Computed surface energy and mean nearest-neighbour distance of films that contain antimony

The table covers 9 films that contain antimony. Their surface energy and mean nearest-neighbour distance were not measured but calculated, using PET-OMAD-S as implemented in UPET.

```json
[
  {"crystal": "Zr2Sb(100)", "crystal structure": "I4/mmm", "film": "8.2 Å", "surface energy (J/m²)": 1.560, "mean nearest-neighbour distance (Å)": 2.91},
  {"crystal": "GaIn4Sb5(11-20)", "crystal structure": "R3m", "film": "6.8 Å", "surface energy (J/m²)": 0.437, "mean nearest-neighbour distance (Å)": 2.77},
  {"crystal": "InAu3Sb2(100)", "crystal structure": "I4/mmm", "film": "5.9 Å", "surface energy (J/m²)": 0.643, "mean nearest-neighbour distance (Å)": 2.74},
  {"crystal": "ZnAlSbTe(11-20)", "crystal structure": "R3m", "film": "4.3 Å", "surface energy (J/m²)": 0.414, "mean nearest-neighbour distance (Å)": 2.59},
  {"crystal": "In2SbP(11-20)", "crystal structure": "P3m1", "film": "4.4 Å", "surface energy (J/m²)": 0.393, "mean nearest-neighbour distance (Å)": 2.57},
  {"crystal": "ZnSiSb2(11-20)", "crystal structure": "R3m", "film": "6.4 Å", "surface energy (J/m²)": 0.426, "mean nearest-neighbour distance (Å)": 2.56},
  {"crystal": "Al2Ga2Sb3As(11-20)", "crystal structure": "R3m", "film": "4.3 Å", "surface energy (J/m²)": 0.495, "mean nearest-neighbour distance (Å)": 2.54},
  {"crystal": "AlGaSbAs(11-20)", "crystal structure": "R3m", "film": "6.4 Å", "surface energy (J/m²)": 0.579, "mean nearest-neighbour distance (Å)": 2.50},
  {"crystal": "InB2Sb3(100)", "crystal structure": "Imm2", "film": "3.9 Å", "surface energy (J/m²)": 0.616, "mean nearest-neighbour distance (Å)": 2.31}
]
```

The table showed no evident trend linking the mean nearest-neighbour distance to the surface energy. Zr2Sb(100) came out with the largest mean nearest-neighbour distance (2.91 Å), while InB2Sb3(100) had the smallest (2.31 Å).